Results for crystals of space group F-43m: net spin moment per atom and density of states near the Fermi level

All values below come from r2SCAN calculations in the unnamed plane-wave code and give the net spin moment per atom and density of states near the Fermi level of 12 crystals of space group F-43m.

```
crystal	net moment per atom (μB)	DOS within 0.2 eV of the Fermi level (states/eV per atom)
Mn2FeCo	3.03	0.779
Fe2CoPb	1.69	0.833
MnCoAuGe	1.55	0.355
MnCoPtGe	1.50	0.203
Fe2CoGe	1.48	0.673
FeCoPd2	1.42	0.937
Fe2PtSi	1.39	0.358
GaFe2Pt	1.38	0.495
Fe2CoSi	1.30	0.519
MnCoIrGe	1.25	0.248
CuAgRhRu	0.81	0.814
AlCu2Mo	0.51	0.464
```

No clear trend links density of states near the Fermi level to net spin moment per atom in this table.